## Computed longitudinal speed of sound and formation energy for a set of crystals that contain phosphorus

The table below lists the longitudinal speed of sound and formation energy of 9 crystals that contain phosphorus, calculated with MACE-MPA-0 in MACE. The mean atomic mass was obtained from the formula and not from the calculations.

<table>
<tr><th>crystal</th><th>longitudinal speed of sound (km/s)</th><th>formation energy (eV/atom)</th><th>mean atomic mass (u)</th></tr>
<tr><td>GaB2P3 (Imm2)</td><td>6.935</td><td>−0.216</td><td>30.71</td></tr>
<tr><td>NbVPC (R3m)</td><td>6.807</td><td>−0.604</td><td>46.71</td></tr>
<tr><td>Nb2AsP (Pmm2)</td><td>6.628</td><td>−0.801</td><td>72.93</td></tr>
<tr><td>YAl3P2N2 (Cm)</td><td>6.577</td><td>−0.959</td><td>32.48</td></tr>
<tr><td>Al3In2As3P2 (Imm2)</td><td>5.398</td><td>−0.406</td><td>59.73</td></tr>
<tr><td>Ta3Nb3P4C2 (P-3m1)</td><td>5.253</td><td>−0.529</td><td>80.79</td></tr>
<tr><td>InB2As2P (P3m1)</td><td>4.845</td><td>0.137</td><td>52.88</td></tr>
<tr><td>Zn3AsP (Cmme)</td><td>4.249</td><td>0.007</td><td>60.41</td></tr>
<tr><td>Hg3P2 (Pn-3m)</td><td>2.753</td><td>0.452</td><td>132.74</td></tr>
</table>

The highest longitudinal speed of sound in the table is that of GaB2P3, at 6.935 km/s, whereas Hg3P2, at 2.753 km/s, has the lowest. The data indicate an inverse tendency: where the longitudinal speed of sound is higher, the mean atomic mass is mostly lower. An exception is Nb2AsP: its longitudinal speed of sound (6.628 km/s) is higher than that of InB2As2P (4.845 km/s), yet its mean atomic mass (72.93 u) is higher than that of InB2As2P (52.88 u).